Data on crystals of space group Pmn2_1: densities of states near the Fermi level

The table below lists the densities of states near the Fermi level of 15 crystals of space group Pmn2_1, calculated with r2SCAN in the unnamed plane-wave code. The crystal structures were relaxed with PBEsol before these calculations. From the formula alone follows the mean atomic mass, so this column is not a calculated result.

| crystal | DOS within 0.2 eV of the Fermi level (states/eV per atom) | mean atomic mass (u) |
|---|---|---|
| FeCoB2 | 0.428 | 34 |
| Si2GeC | 0.106 | 35 |
| MnCoCS | 0.521 | 39 |
| MnFeP2 | 0.608 | 43 |
| NiPdSi2 | 0.275 | 55 |
| CoCuGe2 | 0.366 | 67 |
| Zr2SiGe | 0.219 | 71 |
| NbMnGa2 | 0.535 | 72 |
| TiIrSi2 | 0.464 | 74 |
| NiPdGe2 | 0.245 | 78 |
| ZrHfSi2 | 0.211 | 81 |
| ScVSn2 | 0.409 | 83 |
| NiPtSiGe | 0.248 | 89 |
| ZrHfN | 0.400 | 95 |
| HfPtGe2 | 0.337 | 130 |

The density of states near the Fermi level ranges from 0.106 states/eV per atom for Si2GeC to 0.608 states/eV per atom for MnFeP2. In this set of crystals, the mean atomic mass does not follow the density of states near the Fermi level in any clear way.